### Calculated volume per atom, band gap and formation energy of crystals that contain zinc

The following values of volume per atom, band gap and formation energy for 9 crystals that contain zinc are calculated, not measured. The calculations used r2SCAN+D4 as implemented in VASP.

| crystal | structure | volume per atom (Å³) | band gap (eV) | formation energy (eV/atom) |
|---|---|---|---|---|
| Zn2Si | antifluorite | 16.393 | 0.0 | 0.11 |
| LaZnSi | P6_3/mmc | 22.306 | 0.0 | -0.74 |
| SrZnSi | P6_3/mmc | 23.635 | 0.0 | -0.51 |
| BaZnSi | P6_3/mmc | 26.613 | 0.0 | -0.45 |
| Zn2BrN | P3m1 | 17.581 | 0.4 | -0.35 |
| ZnCd2HgSe2S2 | R3m | 25.462 | 0.5 | -0.66 |
| ZnIn2S4 | R3m | 22.799 | 0.6 | -0.81 |
| ZnCdSeS | R3m | 23.776 | 1.7 | -0.84 |
| MgZnO2 | P3m1 | 11.728 | 2.3 | -2.34 |

The largest volume per atom here belongs to BaZnSi (26.613 Å³), and the smallest to MgZnO2 (11.728 Å³). Knowing the volume per atom of a crystal in this set gives little indication of its band gap. Averaged over the 3 crystals that contain sulfur, the volume per atom is 24.012 Å³, compared with 19.709 Å³ for the others. SrZnSi and ZnCdSeS have almost the same volume per atom (23.635 Å³ and 23.776 Å³) but clearly different values of band gap (0.0 eV and 1.7 eV).